Below are 8 films that contain calcium with their minimum direct gap, electron affinity and surface energy, all computed with PBE using GPAW 26.7.0.

```
crystal          crystal structure    film  minimum direct gap (eV)  electron affinity (eV)  surface energy (J/m²)
CaO(110)                 rock salt  10.2 Å                     2.21                   1.443                   1.46
CaCuP(11-20)              P6_3/mmc   8.1 Å                     0.73                   2.948                   1.03
CaGa2As2(11-20)               R-3m   8.1 Å                     0.26                   3.472                   0.68
SrCaH4(100)                 Pmn2_1   7.5 Å                     3.27                   1.217                   0.54
CaMg2Bi2(11-20)              P-3m1   9.6 Å                     0.68                   3.460                   0.51
CaF2(111)                 fluorite  12.7 Å                     6.86                   1.416                   0.43
CaClF(11-20)              P6_3/mmc   7.8 Å                     5.29                   1.760                   0.43
CaIF(11-20)               P6_3/mmc   5.5 Å                     3.85                   2.047                   0.11
```

On the whole, the minimum direct gap is smaller for crystals whose electron affinity is larger. The tendency fails for CaClF(11-20) compared with SrCaH4(100). Its electron affinity is larger (1.760 eV against 1.217 eV), but its minimum direct gap is larger (5.29 eV against 3.27 eV). The minimum direct gap ranges from 0.26 eV for CaGa2As2(11-20) to 6.86 eV for CaF2(111). Although CaO(110) and CaF2(111) almost match in electron affinity, at 1.443 eV and 1.416 eV, their minimum direct gaps differ clearly, at 2.21 eV and 6.86 eV. Averaged over the 3 crystals that contain fluorine, the minimum direct gap is 5.33 eV, against 1.43 eV for the rest.